**Calculated substitution energy, change in volume per atom and distance to the site's neighbours of phosphorus-doped crystals**

Calculated substitution energy, change in volume per atom and distance to the site's neighbours are given for 10 phosphorus-doped crystals. The calculations used PBEsol and were run in VASP.

| crystal | crystal structure | defect | substitution energy (eV) | change in volume (%) | mean distance to neighbours (Å) |
|---|---|---|---|---|---|
| Mg2Si | antifluorite | P-doped, cell of 24 atoms | -0.94 | -0.96 | 2.7715 |
| PdS | NiAs type | P-doped, +2% biaxial strain in the (0001) plane, cell of 36 atoms | -0.43 | 0.08 | 2.3326 |
| Cu2S | I4_1/amd | P-doped, +0.75% biaxial strain in the (001) plane, cell of 24 atoms | 0.78 | -0.47 | 2.2347 |
| Ca6Pb2SeN | Fm-3m | P-doped, cell of 40 atoms | 1.68 | -0.16 | 2.6975 |
| SiC | P6_3mc | P-doped, +1% biaxial strain in the (0001) plane, cell of 32 atoms | 1.94 | -0.52 | 1.8448 |
| Ta3NbC3 | R3m | P-doped, cell of 28 atoms | 1.96 | 2.78 | 2.3575 |
| CuO | P4_2/mmc | P-doped, cell of 32 atoms | 2.09 | 3.31 | 2.1599 |
| Cu2O | Pn-3m | P-doped, cell of 24 atoms | 2.41 | 5.80 | 2.1267 |
| Zr2HfCN2 | P3m1 | P-doped, cell of 24 atoms | 3.13 | 4.19 | 2.4449 |
| ZnCdO2 | P3m1 | P-doped, cell of 32 atoms | 4.13 | 3.25 | 2.2670 |

In general, the substitution energy is higher where the change in volume per atom is larger. The relation is a tendency, not a rule. P-doped PdS and P-doped SiC do not follow this tendency. P-doped PdS has the larger change in volume per atom (0.08 % against -0.52 %), but its substitution energy (-0.43 eV) is lower than that of P-doped SiC (1.94 eV). The change in volume per atom ranges from -0.96 % for P-doped Mg2Si to 5.80 % for P-doped Cu2O.

All defects are treated as neutral, with energies for atoms exchanged with the pure elements.